For 11 crystals that contain tantalum I computed product of resistivity and mean free path and volume per atom at the PBE level in VASP. The table gives the values.

```
crystal            resistivity × mean free path (×10⁻¹⁶ Ω m²)  volume per atom (Å³)
TaNb (P4/nmm)                                            4.60                 18.19
TaV (Cmme)                                               5.40                 16.00
TaNbC2 (P4/mmm)                                          7.28                 11.33
TaVB4 (Immm)                                             7.70                  8.63
TaNbRu2 (P4/mmm)                                         7.81                 16.07
TaCoPtRu (P4mm)                                          9.65                 14.57
ZrTaC2 (R-3m)                                           10.38                 12.05
TiTaAl2 (I4/mmm)                                        10.70                 16.41
TaPd (P4/nmm)                                           11.86                 16.71
Ti2TaRu3 (P4/mmm)                                       13.54                 15.04
Ta2NbN3 (P-62m)                                         33.54                 11.53
```

The volume per atom and the product of resistivity and mean free path do not appear to be related in any clear way here. The largest value of product of resistivity and mean free path in this set, 33.54 ×10⁻¹⁶ Ω m², is that of Ta2NbN3. The smallest, 4.60 ×10⁻¹⁶ Ω m², is that of TaNb.